### Log entry, crystals with the wurtzite structure: band gap, density and volume per atom

Below are calculated band gap, density and volume per atom for 8 crystals with the wurtzite structure. The method throughout is PBE, and the code is the unnamed code. No calculation is needed for the mean atomic mass: it follows from the chemical formula.

```
crystal  band gap (eV)  density (g/cm³)  mean atomic mass (u)  volume per atom (Å³)
KI                3.89             2.17                  83.0                  63.4
MgTe              2.37             3.66                  76.0                  34.5
CdTe              0.58             5.48                 120.0                  36.4
PbSe              1.19             6.46                 143.1                  36.8
MgSe              2.55             3.18                  51.6                  26.9
ZrF               0.00             5.62                  55.1                  16.3
WC                0.00            12.82                  97.9                  12.7
BaRu              0.00             6.71                 119.2                  29.5
```

On the whole, the band gap goes down as the density goes up. Expect some exceptions. An exception to watch for is PbSe. Its density of 6.46 g/cm³ is above the 5.48 g/cm³ of CdTe, and still its band gap (1.19 eV) is larger than that of CdTe (0.58 eV). Expect PBE to give volumes slightly above the measured ones, and densities slightly below.